Here are 8 point defects in crystals that contain magnesium. For each I give the gap between filled and empty levels, defect formation energy and outward shift of the neighbours as I calculated them at the PBEsol level with VASP.

```
crystal    crystal structure                                                                                      defect  gap between filled and empty levels (eV)  defect formation energy (eV)  mean outward shift of neighbours (Å)
MgGaInO4                 R3m                                                         Mg-on-Ga antisite, cell of 28 atoms                                     0.000                           0.4                                 0.065
MgAl2S4               spinel                                                         Al-on-Mg antisite, cell of 28 atoms                                     0.000                           1.8                                −0.108
Mg3ZnSe4                R-3m                                                                Zn vacancy, cell of 31 atoms                                     0.000                           2.4                                 0.048
MgV2O6                  C2/m                                                          Mg-on-V antisite, cell of 27 atoms                                     0.995                           4.8                                −0.003
MgZn2O3                 P3m1                                           Zn-on-Mg antisite (site 1 of 2), cell of 36 atoms                                     1.093                           2.4                                 0.010
MgZn3O4                I-42m  Mg-on-Zn antisite (site 1 of 2), +2.4% biaxial strain in the (001) plane, cell of 32 atoms                                     1.312                          −2.4                                −0.010
Mg4ZnCdO6              P-3m1                                                         Zn-on-Cd antisite, cell of 48 atoms                                     2.360                          −0.6                                −0.101
CaMg4O5                 R-3m                                           Ca-on-Mg antisite (site 2 of 2), cell of 40 atoms                                     4.243                           0.2                                 0.097
```

In this table, defect formation energy does not follow outward shift of the neighbours in any consistent direction. The spread in outward shift of the neighbours is set by the Ca-on-Mg antisite in CaMg4O5, at 0.097 Å, and the Al-on-Mg antisite in MgAl2S4, at −0.108 Å.

All defects here are neutral. I computed their energies with atoms exchanged with the pure elements.